Here are 17 zinc vacancies. Their maximum shift of a host atom and outward shift of the neighbours were calculated with PET-OMat-S+D3(BJ) in UPET 0.3.1.

| crystal | crystal structure | defect | max. shift of a host atom (Å) | mean outward shift of neighbours (Å) |
|---|---|---|---|---|
| Mg3Zn2O5 | R-3m | Zn vacancy, cell of 39 atoms | 0.1 | 0.077 |
| ZnAl2O4 | spinel | Zn vacancy, cell of 27 atoms | 0.1 | 0.085 |
| ZnSiN2 | P3m1 | Zn vacancy, cell of 35 atoms | 0.1 | 0.001 |
| Mg2ZnO3 | P-3m1 | Zn vacancy, +3% biaxial strain in the (0001) plane, cell of 23 atoms | 0.1 | 0.096 |
| ZnSiCl6 | R-3 | Zn vacancy, cell of 31 atoms | 0.1 | 0.055 |
| ZnCdSnO4 | Pmma | Zn vacancy, cell of 27 atoms | 0.1 | 0.055 |
| ZnO | rock salt | Zn vacancy, cell of 31 atoms | 0.1 | 0.139 |
| ZnS | P3m1 | Zn vacancy (site 8 of 8), cell of 47 atoms | 0.2 | −0.109 |
| Zn5CdS6 | P3m1 | Zn vacancy (site 3 of 5), cell of 47 atoms | 0.2 | −0.067 |
| ZnSe | zinc blende | Zn vacancy, cell of 31 atoms | 0.2 | −0.180 |
| ZnCO3 | R-3c | Zn vacancy, cell of 39 atoms | 0.2 | 0.132 |
| Zn3CdS4 | P3m1 | Zn vacancy (site 1 of 3), cell of 31 atoms | 0.2 | −0.079 |
| MgZnCdO3 | P3m1 | Zn vacancy, cell of 23 atoms | 0.2 | 0.209 |
| MgZn2O3 | P6_3mc | Zn vacancy (site 1 of 2), cell of 35 atoms | 0.3 | 0.219 |
| ZnGeP2 | I-42d | Zn vacancy, cell of 31 atoms | 0.3 | −0.288 |
| MgZnSe2 | P3m1 | Zn vacancy, cell of 35 atoms | 0.4 | −0.154 |
| Mg3Zn3Se5O | R3 | Zn vacancy (site 2 of 3), cell of 23 atoms | 0.4 | 0.410 |

Sorting by the outward shift of the neighbours does not sort the maximum shift of a host atom in any clear way. The outward shift of the neighbours ranges from −0.288 Å for the Zn vacancy in ZnGeP2 to 0.410 Å for the Zn vacancy in Mg3Zn3Se5O. The 9 crystals that contain oxygen have a mean outward shift of the neighbours of 0.158 Å, the others −0.103 Å.